**Table of maximum gap near the Fermi level, substitution energy and change in volume per atom for lead-doped crystals**

Here we give the maximum gap near the Fermi level, substitution energy and change in volume per atom of 13 lead-doped crystals. The values come from PBEsol calculations in the unnamed plane-wave code.

| crystal | crystal structure | defect | max. gap near the Fermi level (eV) | substitution energy (eV) | change in volume (%) |
|---|---|---|---|---|---|
| AlGaIn2As2P2 | Cm | Pb-doped, cell of 32 atoms | 0.30 | 1.42 | 1.440 |
| Al2InP3 | P3m1 | Pb-doped, −2.4% biaxial strain in the (0001) plane, cell of 24 atoms | 0.33 | 1.63 | 1.339 |
| SiO2 | rutile | Pb-doped, cell of 48 atoms | 3.33 | 8.82 | 4.490 |
| InAgO2 | R-3m | Pb-doped, cell of 28 atoms | 0.62 | 1.97 | 2.471 |
| Ca4GeN4 | P2_1/c | Pb-doped, cell of 36 atoms | 1.25 | 3.35 | 2.764 |
| PtN2 | Pa-3 | Pb-doped, cell of 48 atoms | 1.27 | 3.04 | 2.111 |
| Sc3AlN4 | R-3m | Pb-doped, cell of 32 atoms | 0.46 | 7.50 | 1.658 |
| Ga2InN3 | Cm | Pb-doped, cell of 24 atoms | 0.21 | 2.28 | 2.050 |
| ZnS | P6_3mc | Pb-doped, cell of 32 atoms | 1.03 | 2.14 | 3.795 |
| Ba3MoO6 | C2/m | Pb-doped, cell of 40 atoms | 1.41 | 3.42 | -1.082 |
| Y2O3 | Ia-3 | Pb-doped, cell of 40 atoms | 2.77 | 7.32 | 0.842 |
| Ba2In2O5 | Ima2 | Pb-doped, cell of 36 atoms | 0.58 | 1.94 | 2.025 |
| LiNb3O8 | Cmcm | Pb-doped, cell of 48 atoms | 2.48 | 2.31 | -0.657 |

The change in volume per atom does not follow the substitution energy in any clear way here. Of all crystals here, Pb-doped SiO2 has the largest change in volume per atom. Its value is 4.490 %. The smallest change in volume per atom belongs to Pb-doped Ba3MoO6, with -1.082 %.